### Crystals that contain molybdenum: calculated minimum optical phonon frequency, elastic constant C12, volume per atom and elastic constant C13

The table lists the minimum optical phonon frequency, elastic constant C12, volume per atom and elastic constant C13 of 11 crystals that contain molybdenum, as calculated at the MACE-MPA-0 level with MACE.

| crystal | structure | min. optical phonon at Γ (cm⁻¹) | C12 (GPa) | volume per atom (Å³) | C13 (GPa) |
|---|---|---|---|---|---|
| WMo3N4 | P-3m1 | 96 | 315.6 | 9.93 | 251.40 |
| Ru4WMo3 | P-6m2 | 43 | 210.1 | 14.93 | 211.27 |
| Co3Pt2Mo5 | P4/mmm | 54 | 172.6 | 13.96 | 199.64 |
| Zr4MoN5 | R-3m | 41 | 170.8 | 11.92 | 184.18 |
| Co2AgMo | P4/mmm | −33 | 97.6 | 13.50 | 173.77 |
| TiTaCo9Mo | P4mm | 96 | 167.1 | 11.86 | 162.10 |
| HfMo2SiC2 | P3m1 | 99 | 144.8 | 12.88 | 140.31 |
| VCo2MoP4 | P-6m2 | 126 | 164.7 | 12.61 | 139.69 |
| AlWMoC | P3m1 | 100 | 165.8 | 13.14 | 136.79 |
| Cu5Mo | R-3c | 66 | 155.7 | 12.67 | 109.50 |
| Mo5Ge6Pb | P3m1 | 15 | 57.2 | 19.35 | 63.00 |

Of all entries, WMo3N4 has the highest elastic constant C13 and Mo5Ge6Pb the lowest, with 251.40 GPa and 63.00 GPa respectively. A higher elastic constant C13 is, in most cases, accompanied by a higher elastic constant C12.

A departure from this tendency is seen for Co2AgMo and AlWMoC. Although the elastic constant C13 of Co2AgMo (173.77 GPa) is higher than that of AlWMoC (136.79 GPa), its elastic constant C12 is lower, at 97.6 GPa against 165.8 GPa. The mean elastic constant C13 is 199.82 GPa for the 3 crystals that contain tungsten and 146.52 GPa for those that do not.

For the tabulated phonon frequencies, a negative sign marks an imaginary value. A structure that shows one or more such values is not stable in its present form.